Survey of crystals of space group P-6m2 with respect to minimum optical phonon frequency and density

The following table contains 8 crystals of space group P-6m2. For each, the minimum optical phonon frequency and density were computed with PBEsol in GPAW.

```
crystal    min. optical phonon at Γ (cm⁻¹)  density (g/cm³)
InSbS2                              -38.49              5.0
Ba2TlPCl2                            25.95              4.8
In3Br2Cl                             28.95              4.6
AlAu2Sn                              46.61             11.0
Au2PdSn                              86.86             12.6
CaPbO2                               89.71              7.5
BaScSiH                             131.98              4.0
VReB4                               212.32              8.8
```

The minimum optical phonon frequency and the density do not appear to be related in any systematic way here. Of the crystals in the table, Au2PdSn has the highest density at 12.6 g/cm³, and BaScSiH the lowest at 4.0 g/cm³.

A negative value among the phonon frequencies stands for an imaginary frequency. It follows that the structure is unstable in the form in which it was calculated.